Calculated volume per atom and formation energy for 8 crystals of space group Fd-3m (PBEsol, GPAW 26.7.0). Mean atomic mass comes straight from the formula, not from the calculations.

| crystal | volume per atom (Å³) | mean atomic mass (u) | formation energy (eV/atom) |
|---|---|---|---|
| Zn3O4 | 10.55 | 37.2 | -1.0381 |
| ZrHfH4 | 8.76 | 45.6 | -0.6229 |
| Lu2Si2O7 | 9.85 | 47.1 | -3.1749 |
| ZrHfC2 | 12.50 | 73.4 | -0.9716 |
| Ge3As4 | 22.08 | 73.9 | 0.2282 |
| In3Te4 | 33.31 | 122.1 | -0.2044 |
| SnTe2 | 30.20 | 124.6 | -0.0898 |
| AuPd | 15.92 | 151.7 | -0.0533 |

There is a general tendency here for a higher mean atomic mass to go with a larger volume per atom. Compare AuPd with In3Te4: AuPd has the higher mean atomic mass (151.7 u against 122.1 u) but the smaller volume per atom (15.92 Å³ against 33.31 Å³). The largest volume per atom in the table is that of In3Te4 (33.31 Å³), the smallest that of ZrHfH4 (8.76 Å³).